Table: density and mean nearest-neighbour distance, crystals that contain tin

Calculated density and mean nearest-neighbour distance for 17 crystals that contain tin (SevenNet-l3i5, SevenNet 0.13.0). Unlike the other columns, the mean atomic mass follows from the formula alone.

```
crystal      structure  density (g/cm³)  mean atomic mass (u)  mean nearest-neighbour distance (Å)
ZrSi2SnO8         Immm             5.23                  32.8                               1.8585
GeSn3O8          I-42m             6.81                  46.4                               1.9563
MgZn8SnO10         P-4             5.27                  41.3                               2.0226
AgSnF6             P-1             4.32                  42.6                               2.0231
HfSnO4            C2/m             7.04                  60.2                               2.0642
Ti2SnPbO6          R32             6.94                  51.8                               2.1080
ZrSn2Pb3O9        Amm2             8.25                  72.9                               2.1339
SrSnO3            Pnma             6.13                  50.9                               2.1804
SrSn2PbO6        I-42m             7.52                  62.8                               2.1946
ZnAg2SnS4         Ama2             4.61                  66.0                               2.4237
CoNi3Cu2Sn6      P-3m1             8.36                  89.5                               2.5613
CoCu3Sn4         P-3m1             8.09                  90.6                               2.5855
NiPdSn2         Pmc2_1             9.05                 100.6                               2.6243
Ta6SnSb           Pm-3            14.66                 165.8                               2.7315
LiRuSn4         I4/mcm             7.60                  97.1                               2.8287
CuAg2Sn           Pmm2             9.22                  99.5                               2.8536
Sc4GeSnTe8        C222             5.40                  99.4                               2.9180
```

The highest density in the table is that of Ta6SnSb (14.66 g/cm³), the lowest that of AgSnF6 (4.32 g/cm³). Most crystals with a higher mean atomic mass have a higher density too, but the trend is not strict. Against the trend, ZnAg2SnS4 has a density of 4.61 g/cm³, lower than the 6.81 g/cm³ of GeSn3O8, even though its mean atomic mass of 66.0 u is higher than the 46.4 u of GeSn3O8. The heavier atoms of ZnAg2SnS4 would raise its density, but a volume per atom of 23.801 Å³, against 11.313 Å³ for GeSn3O8, more than offsets them. Hence ZnAg2SnS4 is the less dense.